The following table gives calculated values for 9 crystals of three elements: the band gap, bulk modulus and elastic constant C13, obtained with revPBE in SIESTA 5.4.2.

```
crystal           band gap (eV)  bulk modulus (GPa)  C13 (GPa)
InBN2 (P-4m2)               0.8               191.8        130
ScInN2 (R-3m)               1.8               169.6         80
Al2NiCu (P4/mmm)            0.0               135.1        120
ScInN2 (P-4m2)              1.3               121.9        104
InBP2 (P-4m2)               0.3                86.5         56
Al3As2P (P3m1)              1.5                70.0         33
CdPbTe2 (R-3m)              0.0                39.2         29
MgCd3Te4 (P3m1)             0.9                28.9         18
K4HgAs2 (R-3m)              0.9                18.0          9
```

The highest elastic constant C13 belongs to InBN2, at 130 GPa. The lowest elastic constant C13 belongs to K4HgAs2, at 9 GPa. There is a general trend in the table. When the bulk modulus is higher, the elastic constant C13 is in most cases higher as well.

An exception can be seen in ScInN2 (R-3m) and Al2NiCu. With a bulk modulus of 169.6 GPa against 135.1 GPa, ScInN2 (R-3m) has the higher bulk modulus, and still its elastic constant C13 is lower: 80 GPa against 120 GPa for Al2NiCu. A mean elastic constant C13 of 105 GPa is found for the 3 crystals that contain nitrogen, against 44 GPa for the remaining ones.